## Defect formation energy and density of states near the Fermi level for a set of point defects in crystals that contain cobalt

This table gives the defect formation energy and density of states near the Fermi level for 19 point defects in crystals that contain cobalt. The values come from calculations with PBE, done in GPAW.

| crystal | crystal structure | defect | defect formation energy (eV) | DOS within 0.4 eV of the Fermi level (states/eV per atom) |
|---|---|---|---|---|
| Nb4CoP | P4/mcc | P vacancy, cell of 23 atoms | 3.1 | 1.0 |
| CoNiSi2As2 | R3m | As vacancy (next to 3 Co, 1 Ni and 6 Si), cell of 23 atoms | 1.1 | 0.5 |
| NbAlCo2 | P4/mmm | Al-on-Co antisite, cell of 32 atoms | 0.4 | 0.7 |
| CoNi2Si6 | P-3m1 | Si-on-Co antisite, cell of 36 atoms | 3.8 | 0.3 |
| CoAgAs4 | P2_1/c | Ag vacancy, cell of 23 atoms | -0.2 | 0.4 |
| CoNiSi4 | P4/mmm | Co vacancy, cell of 23 atoms | 3.0 | 0.3 |
| Al2CoRu | Heusler | Al-on-Co antisite, cell of 32 atoms | 0.6 | 0.3 |
| CoSi2 | fluorite | Co interstitial, cell of 25 atoms | 1.1 | 0.4 |
| Al5Co | P2/m | Al vacancy (next to 8 Al and 4 Co), +2% biaxial strain in the (001) plane, cell of 23 atoms | 0.5 | 0.5 |
| CoAuAs2 | P-3m1 | Au-on-Co antisite, cell of 36 atoms | 1.4 | 0.6 |
| TiCoNiSi6 | P3m1 | Ti-on-Ni antisite, cell of 36 atoms | 2.5 | 0.4 |
| Al4CoNiRu2 | R-3m | Al-on-Co antisite, cell of 32 atoms | 1.6 | 0.3 |
| Co3NiSi8 | Pmmm | Co vacancy (site 1 of 2), cell of 23 atoms | 2.4 | 0.3 |
| Co2NiSi6 | P-3m1 | Co-on-Ni antisite, cell of 36 atoms | -0.1 | 0.3 |
| Ti3Co3Si2Ge | P-62m | Si vacancy, cell of 26 atoms | 3.4 | 0.7 |
| KIn9Co2 | P6/mmm | In vacancy (2-fold site), cell of 23 atoms | 1.6 | 0.6 |
| CoNi3Si8 | Pm-3m | Si-on-Ni antisite, cell of 24 atoms | 3.2 | 0.3 |
| TiVCo2Si2 | Pmn2_1 | Si-on-Co antisite (site 2 of 2), cell of 24 atoms | 0.8 | 0.7 |
| CoIr | R-3m | Co-on-Ir antisite, −1.5% biaxial strain in the (0001) plane, cell of 32 atoms | -0.3 | 1.4 |

The data give no clear trend between the density of states near the Fermi level and the defect formation energy. Among the crystals, 10 contain silicon. Their mean defect formation energy is 2.1 eV, against 1.0 eV for the rest. All defects here carry no charge. The energies refer to exchange of atoms with the pure elements.